# Table of effective electron mass and effective hole mass for crystals that contain gallium

The 9 crystals that contain gallium in this table are compared by effective electron mass and effective hole mass. The calculations used GLLB-SC and were run in GPAW. Before these calculations, the structures had been relaxed with a different method, LDA. The mean atomic mass follows from the formula of each crystal and therefore does not depend on the calculations.

| crystal | structure | mean atomic mass (u) | electron mass (mₑ) | hole mass (mₑ) |
|---|---|---|---|---|
| AlGaIn2As4 | Pmm2 | 78.25 | 0.06 | 0.1 |
| GaIn2P3 | Imm2 | 65.38 | 0.11 | 0.2 |
| GaN | wurtzite | 41.87 | 0.20 | 0.4 |
| GaIn2P3 | Cm | 65.38 | 0.12 | 0.2 |
| GaInO3 | P6_3/mmc | 46.51 | 0.27 | 1.7 |
| GaInN2 | Pmc2_1 | 53.14 | 0.12 | 0.3 |
| Sc2AlGaO6 | P-6m2 | 28.26 | 0.64 | 1.2 |
| AlGaIn2N4 | Pm | 47.80 | 0.17 | 0.5 |
| AlGaIn2As2P2 | Pmm2 | 67.27 | 0.11 | 0.2 |

GaInO3 has the largest effective hole mass in the table (1.7 mₑ). The smallest effective hole mass is found for AlGaIn2As4 (0.1 mₑ). Crystals with a larger effective hole mass tend to have a larger effective electron mass. Compare GaInO3 (effective hole mass 1.7 mₑ, effective electron mass 0.27 mₑ) with Sc2AlGaO6 (effective hole mass 1.2 mₑ, effective electron mass 0.64 mₑ). The effective hole mass is larger for GaInO3, but the effective electron mass is smaller, contrary to the tendency. Of the crystals in the table, 3 contain phosphorus. Their mean effective hole mass is 0.2 mₑ, against 0.7 mₑ for the remaining crystals.